# Results for crystals of space group P-6m2: maximum zone-centre phonon frequency without LO shift, volume per atom, formation energy and minimum optical phonon frequency

Below are 6 crystals of space group P-6m2. Their maximum zone-centre phonon frequency without LO shift, volume per atom, formation energy and minimum optical phonon frequency come from calculations with PBE, run in VASP.

| crystal | max. phonon at Γ, no LO shift (cm⁻¹) | volume per atom (Å³) | formation energy (eV/atom) | min. optical phonon at Γ (cm⁻¹) |
|---|---|---|---|---|
| GaBC | 694.12 | 10.97 | 0.2418 | −114.9 |
| InBC | 712.27 | 12.49 | 0.4187 | −114.2 |
| Na4NCl | 304.43 | 21.75 | −0.2413 | −128.3 |
| Cu2TeSe | 170.53 | 19.08 | −0.0122 | 78.3 |
| BaLiAs | 338.96 | 27.61 | −0.9474 | 76.1 |
| GaIr2Sb | 180.62 | 18.35 | −0.2265 | 86.8 |

InBC has the highest formation energy in the table, 0.4187 eV/atom. At the other end, BaLiAs has the lowest formation energy, −0.9474 eV/atom. On the whole, a higher formation energy goes with a smaller volume per atom in this table. A few crystals may not follow this. The tendency does not hold everywhere. Take InBC and GaBC. The formation energy of InBC is 0.4187 eV/atom and that of GaBC is 0.2418 eV/atom, so InBC has the higher formation energy. Even so, the volume per atom of InBC is larger than that of GaBC, 12.49 Å³ compared with 10.97 Å³. In this table, a negative phonon frequency stands for an imaginary one. An imaginary frequency means the structure is not stable in this form.